### Crystals of space group Pmmm that contain copper compared by lattice parameter b, Poisson's ratio and volume per atom

Below are 6 crystals of space group Pmmm that contain copper. For each, the table gives lattice parameter b, Poisson's ratio and volume per atom, calculated with HSE06 in the unnamed plane-wave code.

```
crystal      b (Å)  Poisson's ratio  volume per atom (Å³)
Al4CoNi2Cu  5.7577            0.287                  11.9
NiCuPd4Sn2  4.0373            0.346                  15.1
AlNiCuIr    4.0265            0.311                  12.4
InNiCuPd    3.8882            0.320                  14.3
NiCuPdSn    3.7452            0.337                  14.3
NiCuPdSb    3.6471            0.369                  14.4
```

Crystals with a higher Poisson's ratio mostly have a larger volume per atom as well. The trend is not strict. Take NiCuPdSb and NiCuPd4Sn2. NiCuPdSb has the higher Poisson's ratio, 0.369 against 0.346. But its volume per atom is smaller, 14.4 Å³ against 15.1 Å³. A caution: some of these crystals exist only on paper. Calculations of this kind do not show which ones can be made.